Calculations with PBE in CP2K gave the effective electron mass and band gap of 6 crystals of three elements, which the table reports. The geometries had been relaxed with PBEsol before the present calculations. The mean atomic mass is taken from the formula, not calculated.

| crystal | structure | electron mass (mₑ) | band gap (eV) | mean atomic mass (u) |
|---|---|---|---|---|
| B2PN | P-4m2 | 0.278 | 0.45 | 16.7 |
| LaSO | Cmce | 0.586 | 1.41 | 62.3 |
| AgPS2 | R-3 | 1.722 | 1.49 | 50.7 |
| WSn2O5 | C2/m | 0.830 | 2.10 | 62.7 |
| LuTaO4 | P2/c | 1.961 | 4.06 | 70.0 |
| ZrHfO4 | I4_1/a | 0.838 | 4.38 | 55.6 |

- The effective electron mass and the band gap tend to rise together: where the effective electron mass is larger, the band gap is mostly larger as well.
- Compared with WSn2O5, AgPS2 has a larger effective electron mass (1.722 mₑ against 0.830 mₑ) but a band gap that is smaller (1.49 eV against 2.10 eV). This pair runs against the tendency.
- In the table, the effective electron mass of LuTaO4 (1.961 mₑ) is the largest, and that of B2PN (0.278 mₑ) the smallest.
- The effective electron mass of WSn2O5, 0.830 mₑ, is close to that of ZrHfO4, 0.838 mₑ. Their band gaps differ clearly: 2.10 eV against 4.38 eV.